Calculated mean nearest-neighbour distance, minimum direct gap and electron affinity for films that contain antimony

The table lists the mean nearest-neighbour distance, minimum direct gap and electron affinity of 15 films that contain antimony, calculated with r2SCAN in the unnamed plane-wave code.

| crystal | crystal structure | film | mean nearest-neighbour distance (Å) | minimum direct gap (eV) | electron affinity (eV) |
|---|---|---|---|---|---|
| SrCaSb(100) | I4/mmm | 4.8 Å | 3.2129 | 0.58 | 2.1 |
| PaSb2(100) | P4/nmm | 8.6 Å | 3.0378 | 0.25 | 4.3 |
| In3Sb2As(010) | Imm2 | 20.7 Å | 2.7120 | 0.41 | 4.4 |
| GaSb(11-20) | wurtzite | 8.5 Å | 2.6291 | 1.59 | 3.8 |
| GaCdSbSe(11-20) | R3m | 10.8 Å | 2.5400 | 1.41 | 3.8 |
| AlInSbAs(11-20) | P3m1 | 6.5 Å | 2.5385 | 1.39 | 4.3 |
| Ga2SbAs(11-20) | – | 8 Å, As at the surface | 2.4892 | 1.23 | 3.9 |
| Ga6Sb2AsP3(100) | C2 | 18.4 Å | 2.4183 | 1.00 | 4.1 |
| Al6SbAs3P2(010) | Cm | 6.1 Å | 2.3811 | 1.49 | 4.3 |
| AlGaSbP(11-20) | R3m | 4.2 Å | 2.3755 | 2.13 | 3.7 |
| Al2Ga3SbP4(11-20) | R3m | 3.9 Å | 2.3177 | 2.27 | 3.6 |
| Ga2BSbAs2(11-20) | P3m1 | 5.8 Å | 2.2716 | 0.43 | 4.9 |
| RbSbF6(11-20) | R-3 | 11.6 Å | 2.0226 | 6.30 | 3.9 |
| Li3SbO4(100) | I4/mmm | 10.4 Å | 1.9716 | 2.54 | 3.6 |
| MgSb2O6(100) | P4_2/mnm | 9.4 Å | 1.9564 | 2.41 | 6.2 |

At 6.30 eV, the minimum direct gap of RbSbF6(11-20) is the largest in the set. The minimum direct gap of PaSb2(100), 0.25 eV, is the smallest. Ranked by minimum direct gap, the crystals largely fall in the reverse order in mean nearest-neighbour distance, but the match is not exact. One exception is GaSb(11-20) compared with Ga2BSbAs2(11-20). Its minimum direct gap of 1.59 eV exceeds the 0.43 eV of Ga2BSbAs2(11-20), while its mean nearest-neighbour distance of 2.6291 Å is larger than the 2.2716 Å of Ga2BSbAs2(11-20).